The lattice thermal conductivity at 300 K, effective hole mass and effective electron mass of 13 crystals that contain oxygen appear in the table that follows. They come from calculations with PBEsol, carried out in VASP 6.6.1. Unlike the other columns, the mean atomic mass needs no calculation beyond the formula itself.

```
crystal    structure  lattice thermal conductivity at 300 K (W/(m K))  mean atomic mass (u)  hole mass (mₑ)  electron mass (mₑ)
BeO         P4_2/mnm                                              215                    13            1.19               0.576
MgZnO2        P6_3mc                                               36                    30            0.74               0.241
GeO2        I4_1/amd                                               31                    35            2.30               0.266
AlInO3           R3m                                               28                    38            4.32               0.261
SiGeSn2O8       Cmmm                                               26                    39            1.36               0.226
GeSn3O8         Pmmm                                               18                    46            1.51               0.175
Mg3Zn2O5        Immm                                               12                    28            1.50               0.294
Hf3GeO8         Pmmm                                               12                    61            1.98               0.350
CaSnB2O6         R-3                                               10                    28            2.44               0.686
Zr2TiGeO8        I-4                                                6                    36            2.01               2.250
LaLuO3          P3m1                                                4                    72            1.14               1.072
CaCdC2O6         R-3                                                3                    27            1.94               0.848
BiVO4       I4_1/amd                                                2                    54            0.76               1.232
```

As a general tendency, where the effective electron mass is larger, the lattice thermal conductivity at 300 K is lower. Compare BeO with GeSn3O8: BeO has the larger effective electron mass, 0.576 mₑ as against 0.175 mₑ, and yet its lattice thermal conductivity at 300 K (215 W/(m K)) is higher than that of GeSn3O8 (18 W/(m K)). The highest lattice thermal conductivity at 300 K in the table belongs to BeO, at 215 W/(m K), and the lowest to BiVO4, at 2 W/(m K).